For 11 crystals of three elements, the volume per atom, reflectance at 589 nm, density and onset of strong absorption were calculated with SCAN in VASP, and the results are collected in the table.

\begin{tabular}{lrrrrr}
\hline
crystal & structure & volume per atom (Å³) & reflectance at 589 nm (\%) & density (g/cm³) & onset of absorption above 10 per μm (eV) \\
\hline
BaTiO3 & P4mm & 13.01 & 18.8 & 5.95 & 3.22 \\
MgSiAs2 & I-42d & 23.26 & 31.3 & 3.61 & 2.62 \\
AgGaS2 & I-42d & 21.34 & 22.5 & 4.70 & 2.89 \\
Ba3SnO4 & Amm2 & 20.11 & 16.5 & 6.14 & 3.00 \\
Ca2GeO4 & I4/mmm & 11.71 & 10.5 & 4.39 & 5.25 \\
Ba3PbO4 & Amm2 & 20.47 & 17.1 & 6.93 & 3.05 \\
LaAlO3 & R-3c & 10.84 & 12.7 & 6.55 & 5.46 \\
CdSiAs2 & I-42d & 23.79 & 41.2 & 5.07 & 2.09 \\
LiNbO3 & P4mm & 12.80 & 15.0 & 3.84 & 4.01 \\
ScB3N4 & P-43m & 7.80 & 18.8 & 3.55 & 4.05 \\
AgNbO3 & P4mm & 12.82 & 22.7 & 6.45 & 2.95 \\
\hline
\end{tabular}

Crystals with a higher onset of strong absorption tend to have a smaller volume per atom. The trend does not hold everywhere. Compared with AgNbO3, Ba3PbO4 has a higher onset of strong absorption (3.05 eV against 2.95 eV), but its volume per atom is larger (20.47 Å³ against 12.82 Å³). Among these crystals, the onset of strong absorption is highest for LaAlO3 and lowest for CdSiAs2, at 5.46 eV and 2.09 eV respectively. Taking the 7 crystals that contain oxygen as a group, their mean onset of strong absorption is 3.85 eV. The remaining crystals average 2.91 eV. With 3.00 eV and 2.95 eV, Ba3SnO4 and AgNbO3 are nearly matched in onset of strong absorption. In volume per atom, however, they differ clearly: 20.11 Å³ for Ba3SnO4 and 12.82 Å³ for AgNbO3.